**Computed elastic constant C11 and shear modulus of crystals that contain nitrogen**

The following 7 crystals that contain nitrogen were calculated with PET-OMat-S+D3(BJ). The program was UPET. The table shows their elastic constant C11 and shear modulus.

```
crystal          C11 (GPa)  shear modulus (GPa)
In6As5N (P31m)       95.66                25.43
Ge3Sn3N8 (P-6)      132.32                50.99
Ca3AsN (Pm-3m)      156.74                57.06
Al2GaP2N (P3m1)     169.52                51.17
MgGeN2 (P3m1)       240.37                72.94
ScAlIn2N4 (R3m)     363.54               115.40
AlBN2 (P3m1)        421.46               141.66
```

- Crystals with a higher elastic constant C11 tend to have a higher shear modulus as well. The rule is not strict.
- Al2GaP2N is an exception. Its elastic constant C11 is higher than that of Ca3AsN (169.52 GPa against 156.74 GPa). Yet its shear modulus, 51.17 GPa, is lower than that of Ca3AsN, 57.06 GPa.
- We may divide the table into two groups. The 3 crystals that contain aluminium have a mean shear modulus of 102.74 GPa. The others have one of 51.61 GPa.